Crystals of four elements: volume per atom, formation energy and net spin moment per atom

The table lists the volume per atom, formation energy and net spin moment per atom of 8 crystals of four elements, calculated with PBEsol in the unnamed plane-wave code.

| crystal | volume per atom (Å³) | formation energy (eV/atom) | net moment per atom (μB) |
|---|---|---|---|
| Gd4BiSbS4 (P4/mmm) | 26.4 | -1.386 | 2.771 |
| Mn2CoRuGe2 (P-6m2) | 12.5 | -0.149 | 0.931 |
| MnPtTeSe (Pma2) | 19.2 | -0.103 | 0.811 |
| Mn3Co2RuGe6 (Cmmm) | 14.5 | -0.175 | 0.458 |
| FeNi3PtRu3 (P-4m2) | 12.2 | 0.063 | 0.318 |
| Ca2VMnO6 (P4/mmm) | 10.5 | -2.596 | 0.270 |
| Sr2TiRuO6 (I4/m) | 11.8 | -2.590 | 0.198 |
| Ta2Cr3CN4 (Amm2) | 9.1 | -0.717 | 0.040 |

A larger volume per atom tends to go with a larger net spin moment per atom. Against this tendency, MnPtTeSe has a larger volume per atom than Mn2CoRuGe2 (19.2 Å³ against 12.5 Å³) and yet a smaller net spin moment per atom (0.811 μB against 0.931 μB). The volume per atom is largest for Gd4BiSbS4 and smallest for Ta2Cr3CN4, at 26.4 Å³ and 9.1 Å³.